## Band gap and effective electron mass of crystals that contain magnesium

For 13 crystals that contain magnesium, the band gap and effective electron mass were calculated with LDA in VASP 6.6.1 and collected in the table below. Before these calculations, all structures were relaxed with PBE. The mean atomic mass was worked out from the formula and was not part of the computed results.

```
crystal,structure,mean atomic mass (u),band gap (eV),electron mass (mₑ)
MgSiO3,R3c,20,4.902,0.434
MgBe3O4,P3m1,14,4.581,0.679
MgZnF4,P-42_1m,28,4.412,0.499
MgWO4,I4_1/amd,45,4.403,1.742
MgHfAl2O6,R32,35,3.572,0.478
MgHfO3,Cmce,50,3.091,0.543
Mg2SiSnN4,I-4,31,1.999,0.255
MgHfO3,P4/mbm,50,1.929,0.317
MgPbSeS,R3m,86,1.623,0.365
MgZnSe2,P6_3mc,62,1.334,0.114
MgSc2PbO6,P-6m2,42,0.894,0.574
Mg4CBr4,I4/mmm,48,0.815,0.118
Na4MgTe2Cl2,I4/mmm,49,0.582,0.331
```

The band gap was largest for MgSiO3 and smallest for Na4MgTe2Cl2, with values of 4.902 eV and 0.582 eV. In most pairs of crystals, the one with the higher mean atomic mass had the smaller band gap. Not every pair followed it. MgHfO3 (Cmce) had a higher mean atomic mass than MgSc2PbO6 (50 u against 42 u), but a band gap of 3.091 eV, which was larger than the 0.894 eV of MgSc2PbO6.